# Change in volume per atom, maximum gap near the Fermi level and maximum atomic spin moment for a set of point defects in crystals that contain oxygen

The table below lists the change in volume per atom, maximum gap near the Fermi level and maximum atomic spin moment of 16 point defects in crystals that contain oxygen, as calculated with PBE in the unnamed plane-wave code.

| crystal | crystal structure | defect | change in volume (%) | max. gap near the Fermi level (eV) | max. spin moment of an atom (μB) |
|---|---|---|---|---|---|
| Y2Si2O7 | C2/m | Ti-doped, cell of 44 atoms | −2.3 | 3.280 | 0.72 |
| Sr2NiTeO6 | I4/m | Ca-doped, cell of 50 atoms | −0.5 | 0.480 | 1.55 |
| PbTiO3 | Cmm2 | N-doped, −2.4% biaxial strain in the (110) plane, cell of 40 atoms | 0.2 | 1.252 | 0.49 |
| Na2LiRh3O6 | C2/m | F-doped, cell of 36 atoms | 1.5 | 0.259 | 0.37 |
| Li2PNO6 | R32 | 25% Pt | 4.5 | 0.482 | 0.81 |
| MgAl2O4 | Imma | Zn-doped, cell of 28 atoms | 1.9 | 3.949 | 0.13 |
| MgZn2CdO4 | Amm2 | 12.5% Ag | −0.2 | 0.391 | 0.28 |
| ScGaIn2O6 | R3 | Pb-doped, cell of 40 atoms | 3.5 | 1.178 | 0.12 |
| LiCoO2 | R-3m | Sn-doped, +2% biaxial strain in the (0001) plane, cell of 52 atoms | 1.6 | 0.842 | 0.12 |
| ZrTi2Pb3O9 | Cmm2 | Sb-doped, cell of 30 atoms | 3.5 | 1.263 | 0.10 |
| CaSb2O6 | P-31m | 4.17% N | 0.5 | 1.386 | 0.67 |
| TiSiO4 | P2 | In-doped, cell of 36 atoms | 4.1 | 3.637 | 0.12 |
| ZnCr2O4 | I4_1/amd | N-doped, cell of 28 atoms | −0.3 | 0.966 | 2.35 |
| MgTiO3 | R-3 | Sb-doped, cell of 40 atoms | 2.9 | 1.881 | 0.13 |
| SnSiO4 | Cmmm | Cr-doped, cell of 24 atoms | −3.3 | 0.946 | 1.68 |
| Mg2SiSnO6 | R3 | Sb-doped, cell of 40 atoms | 5.0 | 2.359 | 0.13 |

For most entries, a larger change in volume per atom is accompanied by a smaller maximum atomic spin moment. Li2PNO6 with 25% Pt and Sn-doped LiCoO2 run against this tendency. Although Li2PNO6 with 25% Pt has the larger change in volume per atom (4.5 %, compared with 1.6 % for Sn-doped LiCoO2), its maximum atomic spin moment of 0.81 μB is larger than the 0.12 μB of Sn-doped LiCoO2. The largest change in volume per atom in the table is found for Sb-doped Mg2SiSnO6 (5.0 %), the smallest for Cr-doped SnSiO4 (−3.3 %).